**Computed shear modulus and elastic constant C12 for a set of crystals of space group R3**

This table contains 16 crystals of space group R3. For each, the shear modulus and elastic constant C12 were calculated with SevenNet-l3i5 in SevenNet.

\begin{tabular}{lrr}
\hline
crystal & shear modulus (GPa) & C12 (GPa) \\
\hline
Ge3Sn3As8 & 6.3 & 19.2 \\
Sc2GaInSe6 & 12.7 & 40.9 \\
SnSb2O6 & 15.1 & 51.1 \\
KLiTa2O6 & 24.4 & 90.7 \\
ScTiBi2O6 & 31.0 & 62.5 \\
LiTaNbAgO6 & 34.6 & 59.5 \\
Cd2BiSbO6 & 35.9 & 108.9 \\
FeNi3Si4 & 40.4 & 181.5 \\
Ti3GaO6 & 45.2 & 162.4 \\
MgZnGeSnO6 & 57.5 & 121.7 \\
Sc2AlN3 & 60.9 & 163.0 \\
LuAlIn2O6 & 70.4 & 142.7 \\
Nb3AlPtMo3 & 70.6 & 155.8 \\
MgIn2GeO6 & 72.1 & 124.5 \\
Zn2GeSnO6 & 79.1 & 146.1 \\
Mg2SiGeO6 & 101.3 & 131.7 \\
\hline
\end{tabular}

The elastic constant C12 ranges from 19.2 GPa for Ge3Sn3As8 to 181.5 GPa for FeNi3Si4. As a tendency, the crystals with the higher shear moduli also have the higher elastic constants C12. The tendency does not hold for MgIn2GeO6 compared with FeNi3Si4. Although the shear modulus of MgIn2GeO6 is higher, at 72.1 GPa against 40.4 GPa, its elastic constant C12 of 124.5 GPa is lower than the 181.5 GPa of FeNi3Si4.